Table of formation energy and band gap: crystals of space group Cmm2 that contain oxygen

Calculated with PBEsol in VASP, the formation energy and band gap of 10 crystals of space group Cmm2 that contain oxygen are listed here.

| crystal | formation energy (eV/atom) | band gap (eV) |
|---|---|---|
| W2Se3O3 | −0.945 | 0.00 |
| Hf2TaWO8 | −2.862 | 0.00 |
| TaVW2O8 | −2.303 | 0.00 |
| W2S3O3 | −1.056 | 0.00 |
| TaV2WO8 | −2.472 | 0.00 |
| Nb2VWO8 | −2.475 | 0.00 |
| ZrWGe2O8 | −2.159 | 0.00 |
| NbVIr2O8 | −1.788 | 0.29 |
| Ge2SnCO8 | −1.220 | 0.78 |
| Hf2NbAlO8 | −3.242 | 2.50 |

- In these data, formation energy does not follow band gap in any clear way.
- Averaged over the 3 crystals that contain tantalum, the formation energy is −2.546 eV/atom, against −1.841 eV/atom for the rest.
- Formation energy ranges from −3.242 eV/atom for Hf2NbAlO8 to −0.945 eV/atom for W2Se3O3.